We calculated the Young's modulus, elastic constant C11 and bulk modulus of 10 crystals of two elements with PET-MAD-S 1.6, using UPET. The results are summarized in the table.

| crystal | Young's modulus (GPa) | C11 (GPa) | bulk modulus (GPa) |
|---|---|---|---|
| NbRu2 (cubic Laves) | 219.9 | 344.6 | 249 |
| TaSi (I4_1md) | 248.4 | 264.6 | 166 |
| Ti3Cu (Pm-3n) | 150.9 | 200.8 | 120 |
| BaO (rock salt) | 103.7 | 130.8 | 74 |
| GaTe (rock salt) | 74.2 | 100.0 | 55 |
| CuTe (zinc blende) | 41.0 | 76.8 | 64 |
| CuCl (zinc blende) | 28.2 | 68.0 | 61 |
| CdSe (P3_221) | 50.2 | 64.9 | 45 |
| LaHg (CsCl type) | 39.9 | 59.9 | 51 |
| TlBr (rock salt) | 14.0 | 42.4 | 19 |

In most cases, a crystal whose elastic constant C11 is higher also has a higher bulk modulus. The trend does not hold for GaTe and CuTe. Although GaTe has a higher elastic constant C11 (100.0 GPa versus 76.8 GPa), its bulk modulus is lower, at 55 GPa compared with 64 GPa. The highest bulk modulus in the table belongs to NbRu2, at 249 GPa, and the lowest to TlBr, at 19 GPa.